The elastic constant C13, maximum zone-centre phonon frequency without LO shift and elastic constant C44 shown here were obtained from PET-MAD-S 1.6 calculations in UPET 0.3.1 for 11 crystals that contain phosphorus. Unlike the other columns, the mean atomic mass did not come from the calculations, since it follows from the formula alone. The calculations did not establish whether all of the crystals can be synthesised, and some of them are known only on paper.

```
crystal	structure	C13 (GPa)	max. phonon at Γ, no LO shift (cm⁻¹)	C44 (GPa)	mean atomic mass (u)
AlB4P5	R3m	62	785.00	91.9	22.51
Zn2PbP2	P-4m2	55	260.38	0.6	79.98
AlGa2SbP2	I-4m2	49	413.07	53.9	58.36
Cd3P2	P-3m1	43	246.67	0.5	79.84
Ga2SbP	P-4m2	43	324.66	47.5	73.05
Ga4Sb2PN	R3m	43	593.90	27.2	70.92
GaTlAsP	R3m	35	292.60	25.9	95.00
CaAg4SbP	R3m	34	216.29	13.4	89.18
In5Sb2As2P	R3m	31	313.04	20.7	99.84
Pb4P	I4/mmm	20	124.87	5.2	171.95
K6NbPSe8	R3	11	414.22	7.9	61.89
```

Crystals with a higher elastic constant C44 tended to have a higher maximum zone-centre phonon frequency without LO shift as well. An exception to this was GaTlAsP: its elastic constant C44 (25.9 GPa) was higher than that of K6NbPSe8 (7.9 GPa), but its maximum zone-centre phonon frequency without LO shift (292.60 cm⁻¹) was lower than that of K6NbPSe8 (414.22 cm⁻¹). AlB4P5 had the highest elastic constant C44 of all the crystals, 91.9 GPa, whereas the elastic constant C44 of Cd3P2 was the lowest, 0.5 GPa.